### Calculated work function and surface energy of films with (11-20) faces that contain germanium

The work function and surface energy of 14 films with (11-20) faces that contain germanium are listed in the table below. All values were calculated at the PBE level with Quantum ESPRESSO.

| crystal | crystal structure | film | work function (eV) | surface energy (J/m²) |
|---|---|---|---|---|
| Zr2Pt2SiGe(11-20) | R3m | 6.5 Å | 4.0 | 1.911 |
| ZrTiGe2(11-20) | R-3m | 3.8 Å | 4.3 | 1.651 |
| MnCoGe(11-20) | P6_3/mmc | 6.1 Å | 4.6 | 1.622 |
| ScAuGe(11-20) | P6_3mc | 4.4 Å | 4.3 | 1.130 |
| BeGeAsP(11-20) | R3m | 5.7 Å | 5.4 | 0.789 |
| CaGe2(11-20) | CdI2 type | 10.1 Å | 4.0 | 0.673 |
| GeSnC2(11-20) | R3m | 3.4 Å | 4.1 | 0.659 |
| RhGe(11-20) | wurtzite | 7.4 Å | 4.3 | 0.655 |
| SrGe2(11-20) | CdI2 type | 6.3 Å | 3.6 | 0.606 |
| SiGe2Pb(11-20) | R3m | 8.5 Å | 4.5 | 0.568 |
| GeSn(11-20) | NiAs type | 6.2 Å | 4.4 | 0.472 |
| SiGeSn3C3(11-20) | R3m | 3.6 Å | 4.3 | 0.450 |
| Au2Ge2Te5(11-20) | P-3m1 | 4.2 Å | 4.5 | 0.203 |
| GePb2C(11-20) | R3m | 8.2 Å | 3.8 | −0.065 |

The surface energy does not vary in any systematic way with the work function for these crystals.